The table lists the density of states near the Fermi level and formation energy of 8 crystals of space group P-6m2, calculated with PBEsol in SIESTA.

```
crystal     DOS within 0.2 eV of the Fermi level (states/eV per atom)  formation energy (eV/atom)
Nb4WC2N3                                                         0.35                      −1.067
Hg3Ge3B2C2                                                       0.28                       0.863
BaLu2Ta                                                          1.24                       0.428
HfNbMoC                                                          0.77                      −0.224
Li5Mg                                                            0.47                      −0.011
Ta2CO                                                            0.04                      −1.267
Cd2Cu2AsP                                                        0.22                       0.105
Ni3Ag3Sn2                                                        0.63                       0.082
```

No crystal in the table exceeds the density of states near the Fermi level of BaLu2Ta (1.24 states/eV per atom), and none falls below that of Ta2CO (0.04 states/eV per atom). A comparison of the density of states near the Fermi level and formation energy columns reveals no consistent trend.